This table holds calculated lattice parameter b and formation energy for 13 crystals of space group Pm that contain silicon. The method was PBE, and the program was CP2K 2026.2.

```
crystal      b (Å)  formation energy (eV/atom)
WSi2GeO8      2.75                       −2.05
PdRu3SiGe3    3.14                       −0.31
Si3GeSnC3     3.23                        0.29
Si3SnPbC3     3.25                        0.32
Co3PdSi2Ge2   3.27                       −0.30
Co3PtSi3Ge    3.28                       −0.41
Ni8Si7Ge      3.37                       −0.44
Pd3IrSi4      3.48                       −0.55
Ni2Pt2Si3Ge   3.55                       −0.51
HfNiIr2Si4    3.76                       −0.44
Hf2TiNiSi4    3.79                       −0.57
ZrPt3Si3Ge    3.85                       −0.54
Si4GeSn3      4.23                        0.15
```

The table shows no clear tendency connecting lattice parameter b with formation energy.

These calculations do not show whether all of these crystals can be made, and some exist only on paper.